For 10 crystals of space group P2/m that contain tellurium, the mean nearest-neighbour distance and density were calculated with PBEsol using VASP, and the results are collected in the table below.

```json
[
  {"crystal": "Mg4TeSeS2", "mean nearest-neighbour distance (Å)": 2.6721, "density (g/cm³)": 3.793},
  {"crystal": "MgScTe2I", "mean nearest-neighbour distance (Å)": 2.8676, "density (g/cm³)": 5.262},
  {"crystal": "MgInTe2I", "mean nearest-neighbour distance (Å)": 2.8681, "density (g/cm³)": 5.378},
  {"crystal": "CaScBiTe2Se2", "mean nearest-neighbour distance (Å)": 2.8140, "density (g/cm³)": 5.745},
  {"crystal": "Ge3TeSe2", "mean nearest-neighbour distance (Å)": 2.8150, "density (g/cm³)": 6.074},
  {"crystal": "MgSn2PbTe4", "mean nearest-neighbour distance (Å)": 3.0814, "density (g/cm³)": 6.660},
  {"crystal": "Bi4P4Te3S3", "mean nearest-neighbour distance (Å)": 2.5585, "density (g/cm³)": 6.909},
  {"crystal": "Sn4Pb2Te3Se3", "mean nearest-neighbour distance (Å)": 3.0397, "density (g/cm³)": 7.111},
  {"crystal": "MnPdTe2Se2", "mean nearest-neighbour distance (Å)": 2.5140, "density (g/cm³)": 7.282},
  {"crystal": "TaPt2WTe8", "mean nearest-neighbour distance (Å)": 2.7006, "density (g/cm³)": 9.546}
]
```

There is no evident trend linking the mean nearest-neighbour distance to the density across these entries. The density ranges from 3.793 g/cm³ for Mg4TeSeS2 up to 9.546 g/cm³ for TaPt2WTe8. Among the crystals that contain magnesium, 4 in all, the mean density comes to 5.273 g/cm³, whereas the other entries give a mean of 7.111 g/cm³.